The 11 crystals of space group Cm in the table below were treated with PBE in GPAW 26.7.0, and their calculated band gap and formation energy are listed. Unlike the other columns, the mean atomic mass is obtained from the formula rather than from the calculations.

```
crystal       band gap (eV)  formation energy (eV/atom)  mean atomic mass (u)
AlB4P5                  0.6                     -0.3192                 22.51
Si8GeC3                 0.0                      0.3680                 27.78
Al5AsP2N2               0.0                     -0.6717                 29.98
Zn4Ge3SnO12             2.0                     -1.4587                 39.51
MgZn4SnO6               0.6                     -1.4921                 41.71
NiPd2RuSi8              0.0                     -0.2777                 49.77
Al3Ga3Sb2As4            0.5                     -0.3157                 69.44
ZrHfPb2O6               3.1                     -2.4968                 78.01
Si3Ge5Pb2               0.0                      0.1687                 86.18
MgZn5Te6                1.2                     -0.5232                 93.07
In4Sb3As                0.0                     -0.1374                112.44
```

The highest formation energy in the table is that of Si8GeC3 (0.3680 eV/atom), and the lowest is that of ZrHfPb2O6 (-2.4968 eV/atom). The formation energy broadly decreases as the band gap increases across the table.

The comparison of Al3Ga3Sb2As4 with Al5AsP2N2 runs counter to this trend. Although Al3Ga3Sb2As4 has the larger band gap of the two (0.5 eV against 0.0 eV), its formation energy is higher (-0.3157 eV/atom against -0.6717 eV/atom). Of the crystals in the table, 3 contain oxygen. Their mean formation energy is -1.8159 eV/atom, whereas the remaining crystals average -0.2135 eV/atom.